The following data cover 10 point defects in crystals that contain nitrogen. For each crystal they give the distance to the site's neighbours and maximum gap near the Fermi level, calculated with PBEsol in the unnamed plane-wave code.

```
crystal,crystal structure,defect,mean distance to neighbours (Å),max. gap near the Fermi level (eV)
NaNO3,R-3c,"Si-doped, cell of 30 atoms",1.5711,3.069
Si3N4,P6_3/m,"C-doped, cell of 42 atoms",1.8090,2.790
Al2GaN3,P3m1,4.17% C,1.9552,2.551
AlBN2,Pmc2_1,"Zn-doped, cell of 64 atoms",1.9598,3.921
SiN2,Pa-3,"Rh-doped, cell of 48 atoms",1.9905,3.468
Si3Ge3N8,Pm,"Ce-doped, cell of 28 atoms",2.1097,1.493
YScGaN3,P3m1,16.7% Ge,2.1308,0.553
Ga2InN3,Cm,"Cd-doped, cell of 24 atoms",2.1833,0.552
MgSiN2,Pna2_1,"Ge-doped, cell of 32 atoms",2.2255,1.860
YSc3AlN5,Cm,"Mg-doped, cell of 30 atoms",2.2886,0.415
```

Of the crystals listed, Mg-doped YSc3AlN5 has the largest distance to the site's neighbours, at 2.2886 Å. The smallest distance to the site's neighbours belongs to Si-doped NaNO3, at 1.5711 Å. The data show a tendency for the distance to the site's neighbours and the maximum gap near the Fermi level to move in opposite directions. A crystal with a larger distance to the site's neighbours mostly has a smaller maximum gap near the Fermi level. The trend does not hold for Zn-doped AlBN2 relative to Si-doped NaNO3. The distance to the site's neighbours is larger for Zn-doped AlBN2 (1.9598 Å) than for Si-doped NaNO3 (1.5711 Å). The maximum gap near the Fermi level of Zn-doped AlBN2 (3.921 eV) is nonetheless larger than that of Si-doped NaNO3 (3.069 eV). Rh-doped SiN2 likewise breaks the pattern relative to C-doped Si3N4. It has the larger distance to the site's neighbours of the two, 1.9905 Å compared with 1.8090 Å. Its maximum gap near the Fermi level is nonetheless larger, 3.468 eV compared with 2.790 eV.